### Longitudinal speed of sound, Young's modulus and bulk modulus in crystals that contain phosphorus

For 14 crystals that contain phosphorus I computed the longitudinal speed of sound, Young's modulus and bulk modulus using MACE-MPA-0 as implemented in MACE. The values are collected below.

```
crystal,structure,longitudinal speed of sound (km/s),Young's modulus (GPa),bulk modulus (GPa)
Sr2Pd4SbAs2P,P4mm,3.85,69.44,72.89
AlIn3Sb2P2,Cmm2,4.20,59.05,54.57
GaP,R-3m,5.84,104.61,84.26
In3As2P,C222,4.19,61.69,58.33
Al8AsP7,R3,7.05,102.60,80.89
YOs4P12,Im-3,6.63,268.81,196.52
AlGa3In2AsP5,Cm,5.42,92.46,74.63
Al5P4N,R3m,7.97,105.34,101.28
TaNbP2,C2/m,5.21,167.34,147.29
In3AsP2,P3m1,4.49,67.40,63.04
Al3As2P,Cmc2_1,6.45,94.32,85.69
GaP,zinc blende,5.81,105.58,80.21
BP,wurtzite,9.77,247.40,145.59
GaIn3Sb3P,Amm2,3.66,50.00,44.30
```

On the whole, the bulk modulus is higher where the Young's modulus is higher. An exception I find is GaP (zinc blende), whose Young's modulus (105.58 GPa) is higher than that of Al3As2P (94.32 GPa) while its bulk modulus (80.21 GPa) is lower than that of Al3As2P (85.69 GPa).